# Crystals of space group Pmn2_1 and their density, mean nearest-neighbour distance, band gap and density of states near the Fermi level

Listed here are 10 crystals of space group Pmn2_1 with their density, mean nearest-neighbour distance, band gap and density of states near the Fermi level, each obtained from a rev-vdW-DF2 calculation in CP2K.

| crystal | density (g/cm³) | mean nearest-neighbour distance (Å) | band gap (eV) | DOS within 0.2 eV of the Fermi level (states/eV per atom) |
|---|---|---|---|---|
| HgSiB2C | 6.323 | 1.90 | 0.000 | 0.130 |
| HgGeB2C | 6.813 | 1.96 | 0.000 | 0.232 |
| HgSnB2C | 7.252 | 2.02 | 0.000 | 0.300 |
| Ag2SiSn | 7.274 | 2.75 | 0.000 | 0.391 |
| PdPtSi2 | 9.751 | 2.45 | 0.000 | 0.241 |
| Pt2SiSn | 12.465 | 2.57 | 0.000 | 0.306 |
| InPt2P | 12.760 | 2.49 | 0.000 | 0.323 |
| InPt2Sb | 12.886 | 2.73 | 0.000 | 0.331 |
| InPt2As | 13.025 | 2.61 | 0.000 | 0.314 |
| InPt2Bi | 14.078 | 2.80 | 0.000 | 0.547 |

The highest density in the table belongs to InPt2Bi, at 14.078 g/cm³, and the lowest to HgSiB2C, at 6.323 g/cm³. Crystals with a larger mean nearest-neighbour distance mostly have a higher density as well, though not in every case. Against this trend, Ag2SiSn has a larger mean nearest-neighbour distance than InPt2P (2.75 Å and 2.49 Å), but its density of 7.274 g/cm³ is lower than the 12.760 g/cm³ of InPt2P. Going down the group in HgSiB2C 6.323 g/cm³, HgGeB2C 6.813 g/cm³, HgSnB2C 7.252 g/cm³, the density increases every time.